Debye temperature and elastic constant C33 of crystals of space group P3m1 that contain platinum

Below are the Debye temperature and elastic constant C33 of 10 crystals of space group P3m1 that contain platinum. The calculations used MACE-MPA-0 as implemented in MACE. These results say nothing about whether each crystal can actually be made, and some are known only from calculations.

| crystal | elastic Debye temperature (K) | C33 (GPa) |
|---|---|---|
| Co2PtRh | 368.2 | 353.8 |
| FeNi2Pt | 351.5 | 324.8 |
| FeCoPt | 341.1 | 297.7 |
| Al3NiCuPt | 288.6 | 276.2 |
| Cu2PtRh | 312.9 | 273.8 |
| AlCuPt | 288.8 | 271.1 |
| Ni3PtRu3Ge4 | 286.6 | 231.1 |
| Ta4PtSnC4 | 132.3 | 173.8 |
| NiPtSi | 280.4 | 166.1 |
| Pd5Pt3Si4 | 293.5 | 148.4 |

There is a tendency for the elastic constant C33 to be higher when the Debye temperature is higher. Pd5Pt3Si4 and Ni3PtRu3Ge4 run counter to this tendency. The Debye temperature of Pd5Pt3Si4 (293.5 K) exceeds that of Ni3PtRu3Ge4 (286.6 K), whereas the elastic constant C33 of Pd5Pt3Si4 (148.4 GPa) is lower than that of Ni3PtRu3Ge4 (231.1 GPa). The elastic constant C33 ranges from 148.4 GPa for Pd5Pt3Si4 to 353.8 GPa for Co2PtRh.